**Change in volume per atom, distance to the site's neighbours and density of states near the Fermi level for a set of tin-doped crystals**

This table holds calculated values of the change in volume per atom, distance to the site's neighbours and density of states near the Fermi level for 14 tin-doped crystals. All calculations used r2SCAN and were run in the unnamed plane-wave code.

```
crystal,crystal structure,defect,change in volume (%),mean distance to neighbours (Å),DOS within 0.4 eV of the Fermi level (states/eV per atom)
Si2Ge9C,P3m1,"Sn-doped, cell of 36 atoms",1.8,2.570,0.09
AlP,NiAs type,"Sn-doped, cell of 72 atoms",1.0,2.623,0.15
Al6Ni2CuPt,P3m1,"Sn-doped, cell of 30 atoms",1.7,2.544,0.20
LaAl3Ag,I4mm,"Sn-doped, cell of 45 atoms",0.8,2.794,0.28
Ca3Ga8,Immm,"Sn-doped, cell of 33 atoms",1.4,2.595,0.28
TiAlCo2,Heusler,"Sn-doped, cell of 32 atoms",1.8,2.588,0.33
AlPt2,Pnma,"Sn-doped, cell of 24 atoms",2.3,2.755,0.34
Ga2Mo2C,P6_3/mmc,"Sn-doped, cell of 40 atoms",1.2,2.933,0.40
Tl,hcp,"Sn-doped, −1% biaxial strain in the (0001) plane, cell of 36 atoms",-0.2,3.474,0.42
TiAl3,Cu3Au type,"Sn-doped, cell of 32 atoms",1.6,2.870,0.54
PdSe2,Pa-3,"Sn-doped, cell of 24 atoms",4.2,2.857,0.56
Th3Tl5,Cmcm,"Sn-doped, cell of 32 atoms",-0.1,3.305,0.57
Sc5Ge3,P6_3/mcm,"Sn-doped, cell of 32 atoms",1.4,3.056,0.58
TiPt3,Cu3Au type,"Sn-doped, cell of 32 atoms",1.2,2.832,0.89
```

The density of states near the Fermi level and the distance to the site's neighbours broadly follow each other in this table: where one is higher, the other is mostly larger. Against the tendency, the distance to the site's neighbours of Sn-doped TiPt3 is smaller than that of Sn-doped Tl (2.832 Å against 3.474 Å), even though Sn-doped TiPt3 has the higher density of states near the Fermi level (0.89 states/eV per atom against 0.42 states/eV per atom). At the top of the range in density of states near the Fermi level sits Sn-doped TiPt3 with 0.89 states/eV per atom, and at the bottom Sn-doped Si2Ge9C with 0.09 states/eV per atom.